**Table of formation energy and maximum atomic spin moment for crystals of space group P6_3/mmc**

For 8 crystals of space group P6_3/mmc, the formation energy and maximum atomic spin moment were calculated with PBE, using VASP. The table collects the results. The column of mean atomic masses is derived from the formulas rather than computed.

\begin{tabular}{lrrr}
\hline
crystal & formation energy (eV/atom) & max. spin moment of an atom (μB) & mean atomic mass (u) \\
\hline
Mn3AlB2 & -0.16 & 1.96 & 35.57 \\
Ba3NaRu2O9 & -1.88 & 1.55 & 52.07 \\
Ba3LaRu2O9 & -2.20 & 0.97 & 59.80 \\
LaInNi5 & -0.29 & 0.24 & 78.17 \\
Ta2Co3Si & -0.50 & 0.00 & 94.46 \\
ZrHfNi3Pt3 & -0.79 & 0.00 & 128.88 \\
Hf9CoMo4 & -0.17 & 0.00 & 146.37 \\
Ta2NiP2 & -0.57 & 0.00 & 96.51 \\
\hline
\end{tabular}

Crystals with a larger maximum atomic spin moment mostly have a lower mean atomic mass. The 3 crystals that contain nickel have a mean maximum atomic spin moment of 0.08 μB, the others one of 0.90 μB.